## Crystals that contain tantalum: calculated mean nearest-neighbour distance and maximum atomic spin moment

The table lists the mean nearest-neighbour distance and maximum atomic spin moment of 8 crystals that contain tantalum. We calculate all values with PBE in VASP 6.6.1.

```
crystal     structure  mean nearest-neighbour distance (Å)  max. spin moment of an atom (μB)
BaSrTbTaO6      F-43m                                 2.23                              5.79
TaFe2        P6_3/mmc                                 2.52                              1.35
TaNbMn2Ru4       R-3m                                 2.68                              3.47
TaV4RuO12        Cmmm                                 1.92                              1.04
TaFePb2S6       Fm-3m                                 2.57                              3.21
Ba2TaCoO6      P4/mmm                                 2.15                              2.35
Ta3Ru3N4         P4mm                                 2.08                              0.52
Ti2TaCN2         P3m1                                 2.18                              0.53
```

The table spans mean nearest-neighbour distance values between 1.92 Å, for TaV4RuO12, and 2.68 Å, for TaNbMn2Ru4. The mean nearest-neighbour distance and the maximum atomic spin moment follow a common trend: where the mean nearest-neighbour distance is larger, the maximum atomic spin moment is usually larger too. One exception is TaFePb2S6: its mean nearest-neighbour distance is larger than that of BaSrTbTaO6 (2.57 Å against 2.23 Å), yet its maximum atomic spin moment is smaller (3.21 μB against 5.79 μB).